Using UPET at the PET-OMat-S level, we calculated the surface energy and mean nearest-neighbour distance of 14 films with (11-20) faces. The table summarizes the results.

```
crystal         crystal structure    film  surface energy (J/m²)  mean nearest-neighbour distance (Å)
ZrRuN2(11-20)                R-3m  10.0 Å                   2.41                               2.1359
NiCu(11-20)                  R-3m   5.0 Å                   2.16                               2.4205
MgGeN2(11-20)                R-3m   5.9 Å                   1.60                               1.9417
LaAlO3(11-20)                R-3c  10.7 Å                   1.16                               1.9851
GaIr2Pb(11-20)              P-6m2   7.9 Å                   1.04                               2.5525
LaGaO3(11-20)                R-3c  11.2 Å                   0.86                               2.0494
AlP(11-20)               wurtzite  17.4 Å                   0.80                               2.3598
Ga2InP3(11-20)               P3m1   5.9 Å                   0.67                               2.3944
AlAs(11-20)              wurtzite  16.2 Å                   0.63                               2.4610
Li2S(11-20)              P6_3/mmc   3.9 Å                   0.38                               2.3364
Bi(11-20)                    R-3m   9.2 Å                   0.33                               3.0551
InHg(11-20)                  R-3m   5.6 Å                   0.30                               3.1050
ZnTe(11-20)                P6_422   9.2 Å                   0.27                               2.6403
Cd5Te4S(11-20)                R3m   6.8 Å                   0.20                               2.7309
```

A higher surface energy mostly goes with a smaller mean nearest-neighbour distance. GaIr2Pb(11-20) departs from this trend: its surface energy of 1.04 J/m² exceeds the 0.38 J/m² of Li2S(11-20), yet its mean nearest-neighbour distance of 2.5525 Å is larger than the 2.3364 Å of Li2S(11-20).